**Calculated values of volume per atom and band gap for crystals that contain iodine**

The table below lists the volume per atom and band gap of 11 crystals that contain iodine, as they were calculated with PBE in VASP. Measured volumes are usually slightly smaller than those from PBE, so the calculated densities tended to be slightly too low.

```
crystal,structure,volume per atom (Å³),band gap (eV)
PtICl,P3m1,30.1,0.0
SrGaI3,cubic perovskite,41.0,0.0
K4I3Br,Pm-3m,44.4,3.9
Sc2I,cubic Laves,28.7,0.0
Cd2I3,P-6m2,43.7,0.0
Ag2IBr,P4/mmm,27.2,0.6
FrI,rock salt,64.0,3.5
Tl3ICl2,P6/mmm,39.0,0.8
NaAg2I3,R-3m,52.6,1.3
Si4PI,F-43m,18.3,0.0
Cs3Sc2I9,P6_3/mmc,47.8,2.1
```

The band gap and the volume per atom went largely together: a larger band gap usually came with a larger volume per atom. One exception was Ag2IBr: its band gap was larger than that of SrGaI3 (0.6 eV against 0.0 eV), yet its volume per atom, 27.2 Å³, was smaller than the 41.0 Å³ of SrGaI3.